Listed here are 17 crystals that contain niobium with their density and Young's modulus, calculated at the CHGNet 0.3.0 level using the chgnet package. I obtained the mean atomic mass from the formula, not from the calculations.

```
crystal,structure,density (g/cm³),mean atomic mass (u),Young's modulus (GPa)
Li2NbVO6,R3,4.0,25.37,111.7
Li2NbVO6,R-3,4.1,25.37,190.2
LiNbO3,R-3,4.2,29.57,47.1
Ti2NbVO8,C2/m,4.6,30.63,166.9
ZrTi2NbO8,C2/m,4.8,33.99,157.8
TaNbV2O8,P-4m2,5.5,41.98,53.5
NbVIn2O8,P2,5.7,41.79,79.6
Ti2TaNbO8,C2/m,6.0,41.47,124.6
TaNbV2O8,P-1,6.0,41.98,143.2
Ba2NbFeO6,Amm2,6.1,51.94,143.5
TaNb2VO8,P-1,6.2,45.47,118.2
Ta2NbVO8,Cmm2,7.2,52.81,125.2
NbW2O8,Cmmm,7.3,53.51,258.1
NbGe2,P6_222,8.0,79.39,96.6
NbN,I4_1md,8.0,53.46,222.4
NbRu3,Cu3Au type,11.0,99.03,50.7
NbRh3,Cu3Au type,11.2,100.41,139.3
```

I find no clear connection between the Young's modulus and the density of these crystals. The Young's modulus ranges from 47.1 GPa for LiNbO3 to 258.1 GPa for NbW2O8.